Table of mean nearest-neighbour distance, bulk modulus, maximum zone-centre phonon frequency without LO shift and Young's modulus: crystals of space group Pmn2_1

This entry records mean nearest-neighbour distance, bulk modulus, maximum zone-centre phonon frequency without LO shift and Young's modulus for 11 crystals of space group Pmn2_1. None of the values are measured: each comes from a PET-OMat-S calculation in UPET.

```
crystal,mean nearest-neighbour distance (Å),bulk modulus (GPa),"max. phonon at Γ, no LO shift (cm⁻¹)",Young's modulus (GPa)
Pt2GePb,2.66,106,217,81
Al2PN,2.03,110,613,156
V3O2F4,2.01,119,684,125
NiPdGe,2.44,125,262,66
NbMnGa2,2.66,129,252,117
TiAl2Pt,2.69,133,369,115
ScNbSi2,2.55,135,403,212
Co2TeC,2.06,138,585,120
NbMnSi2,2.44,167,431,205
PdRuSiGe,2.46,168,378,208
Rh2SiGe,2.45,172,357,203
```

The highest maximum zone-centre phonon frequency without LO shift in the table belongs to V3O2F4 (684 cm⁻¹), and the lowest to Pt2GePb (217 cm⁻¹). Where the mean nearest-neighbour distance is larger, the maximum zone-centre phonon frequency without LO shift is mostly lower, though not in every case.

Compare ScNbSi2 and NiPdGe. Although ScNbSi2 has the larger mean nearest-neighbour distance (2.55 Å, with 2.44 Å for NiPdGe), its maximum zone-centre phonon frequency without LO shift is higher, at 403 cm⁻¹ against 262 cm⁻¹. Of the crystals listed, 4 contain germanium. Their mean maximum zone-centre phonon frequency without LO shift is 304 cm⁻¹, whilst the others come to 477 cm⁻¹.